### Table: defect formation energy and gap between filled and empty levels for point defects in crystals that contain silicon

Below are calculated defect formation energy and gap between filled and empty levels for 13 point defects in crystals that contain silicon. The method throughout is r2SCAN+D3(BJ)-ATM, and the code is the unnamed code.

| crystal | crystal structure | defect | defect formation energy (eV) | gap between filled and empty levels (eV) |
|---|---|---|---|---|
| SiGe9 | I-4 | Ge-on-Si antisite, cell of 40 atoms | 0.0 | 0.561 |
| SiGe4SnN8 | I-4 | Si-on-Ge antisite, cell of 28 atoms | -2.4 | 2.291 |
| SnSiO4 | C222_1 | O vacancy (site 2 of 2), cell of 23 atoms | 3.7 | 3.652 |
| Y2Si2O7 | C2/m | O vacancy (site 2 of 3), cell of 32 atoms | 6.2 | 4.617 |
| Si3GeSn2N8 | Pm | Sn interstitial, cell of 29 atoms | 3.5 | 1.218 |
| Zr2HfTiSi4O16 | C2 | Si vacancy (site 1 of 3), cell of 23 atoms | 13.8 | 1.328 |
| GaCuSiSe4 | I-4 | Cu vacancy, cell of 34 atoms | 0.9 | 0.000 |
| HfPtSi | half-Heusler | Pt vacancy, cell of 23 atoms | 3.3 | 0.753 |
| MgZnSi2N4 | Pc | Zn-on-Mg antisite, cell of 32 atoms | 1.7 | 4.020 |
| MgSiO3 | R3c | Si vacancy, cell of 39 atoms | 14.2 | 0.000 |
| Si2Ge3SnN8 | Pm | N interstitial, cell of 29 atoms | 4.4 | 1.391 |
| Si2GeN4 | Imma | Si vacancy (6-fold site), cell of 27 atoms | 9.2 | 2.199 |
| SiGeSn2O8 | P2 | Sn vacancy (site 1 of 2), cell of 47 atoms | 12.1 | 0.000 |

We see no clear connection between the defect formation energy and the gap between filled and empty levels in these crystals.

We treat the defects as neutral, and the defect energies are given for exchange of atoms with the pure elements.